Computed effective hole mass and minimum direct gap across crystals that contain titanium

Table of effective hole mass and minimum direct gap, calculated with PBEsol in VASP, covering 9 crystals that contain titanium. The crystal structures used here come from relaxations done with PBE. Mean atomic mass comes straight from the formula, not from the calculations.

```
crystal,structure,mean atomic mass (u),hole mass (mₑ),minimum direct gap (eV)
Zr3Hf3Ti2O16,C2,48.37,3.3,3.4
Mg2TiGeO6,R3,26.51,1.6,3.2
KTi2BiO6,Amm2,43.98,1.6,2.9
TiSi2SnO8,Cmmm,29.23,1.5,1.7
Ti2Sn3O10,P4_2/mnm,40.79,1.6,1.6
TiSiO4,Cmmm,23.32,1.9,1.0
HfTiS4,Pc,59.10,0.4,0.6
BaTiH2Se2,Pmm2,57.53,0.3,0.6
TiSn3S8,R-3m,55.04,1.0,0.5
```

Where the minimum direct gap is larger, the effective hole mass tends to be larger as well. Mg2TiGeO6 goes against this: its minimum direct gap is larger than that of TiSiO4 (3.2 eV against 1.0 eV), yet its effective hole mass of 1.6 mₑ is smaller than the 1.9 mₑ of TiSiO4. Taking only the 6 crystals that contain oxygen gives a mean effective hole mass of 1.9 mₑ. All other entries give 0.6 mₑ. Range of effective hole mass: from 0.3 mₑ for BaTiH2Se2 up to 3.3 mₑ for Zr3Hf3Ti2O16.